This table contains calculated values of minimum direct gap and effective hole mass for 10 crystals that contain tantalum. All calculations were done in CP2K using PBEsol. The geometries were taken from earlier relaxations with PBE.

```
crystal             minimum direct gap (eV)  hole mass (mₑ)
TaAlPb2O6 (P4/mmm)                      1.3           0.449
TaAg2SbO6 (R-3)                         1.5           2.028
Ta3SbO10 (Pm)                           1.5           2.095
Sr2TaAlO6 (P4/mmm)                      1.7           1.322
KLiTaNbO6 (R3)                          2.6           1.527
Ta2ZnO6 (P4_2/mnm)                      2.7           1.807
Li2TaNbO6 (R-3)                         3.0           1.802
LuTaSi2O8 (I-4)                         3.4           1.523
Li2TaNbO6 (R3)                          3.5           1.945
LiTa2HO6 (R3)                           3.6           1.774
```

The effective hole mass is largest for Ta3SbO10 (2.095 mₑ) and smallest for TaAlPb2O6 (0.449 mₑ). A clear trend of the minimum direct gap with the effective hole mass is not found for these crystals.